## Table of effective electron mass and mean nearest-neighbour distance for crystals of space group P-6

The values of effective electron mass and mean nearest-neighbour distance in this table are calculated, not measured. They come from r2SCAN runs in VASP for 9 crystals of space group P-6. These results do not settle whether each crystal can be made. Some are purely theoretical.

<table>
<tr><th>crystal</th><th>electron mass (mₑ)</th><th>mean nearest-neighbour distance (Å)</th></tr>
<tr><td>Ge3Sn3N8</td><td>0.2</td><td>1.896</td></tr>
<tr><td>Mg4AsBr4Cl</td><td>0.3</td><td>2.578</td></tr>
<tr><td>Hf3Ge3N8</td><td>0.3</td><td>1.902</td></tr>
<tr><td>Zr3Ge3N8</td><td>0.3</td><td>1.911</td></tr>
<tr><td>Si3Ge3N8</td><td>0.4</td><td>1.762</td></tr>
<tr><td>Hf3Si3N8</td><td>0.4</td><td>1.824</td></tr>
<tr><td>Zr3Si3N8</td><td>0.5</td><td>1.831</td></tr>
<tr><td>LaYH6O6</td><td>0.6</td><td>1.184</td></tr>
<tr><td>BaSrH3NO6</td><td>3.0</td><td>1.355</td></tr>
</table>

The mean nearest-neighbour distance ranges from 1.184 Å for LaYH6O6 to 2.578 Å for Mg4AsBr4Cl. A larger mean nearest-neighbour distance usually goes with a smaller effective electron mass here. This is a tendency, not a strict rule. Mg4AsBr4Cl has a larger mean nearest-neighbour distance than Ge3Sn3N8, at 2.578 Å against 1.896 Å. Yet its effective electron mass is larger, at 0.3 mₑ against 0.2 mₑ.